Worked example on point defects in crystals that contain phosphorus: substitution energy and change in volume per atom

The table below listed the substitution energy and change in volume per atom of 15 point defects in crystals that contain phosphorus, all calculated with r2SCAN+D3(BJ)-ATM in the unnamed plane-wave code.

```
crystal    crystal structure                      defect  substitution energy (eV)  change in volume (%)
Ba2MgP2                 Ibam   S-doped, cell of 30 atoms                    -1.091                 -0.80
BP                  wurtzite  Cl-doped, cell of 72 atoms                     4.944                  0.92
Al4SbAsP2                R3m  Se-doped, cell of 32 atoms                    -0.697                 -1.78
In4CdP4S                 R3m  Ge-doped, cell of 40 atoms                     1.527                 -0.54
MgGeP2                 I-42d  Au-doped, cell of 40 atoms                     1.903                 -0.76
Ta4As3P                   C2  Sb-doped, cell of 32 atoms                     1.827                  1.36
In3P2N                  P3m1   S-doped, cell of 24 atoms                    -2.510                  4.56
Cu3PS4                Pmn2_1  Se-doped, cell of 32 atoms                     0.572                  1.11
Zn2PN3                Cmc2_1  Sn-doped, cell of 36 atoms                     5.011                  4.02
Cu2AgPS4              Pmn2_1  Sb-doped, cell of 32 atoms                     2.191                  2.76
Cu3PSe4                I-42m  Ge-doped, cell of 32 atoms                    -0.833                  0.79
NbPS4                    I-4   W-doped, cell of 48 atoms                     1.898                 -0.79
MoP2                  Cmc2_1  Ru-doped, cell of 36 atoms                     0.784                 -0.33
In6As5P                 P3m1  Sb-doped, cell of 48 atoms                     0.547                  0.92
Be3P2                   Ia-3  Mg-doped, cell of 40 atoms                    -0.168                  2.33
```

The largest change in volume per atom in the table belonged to S-doped In3P2N, at 4.56 %, while Se-doped Al4SbAsP2 had the smallest change in volume per atom, at -1.78 %. Knowing the change in volume per atom of a crystal in this set did not tell us much about its substitution energy.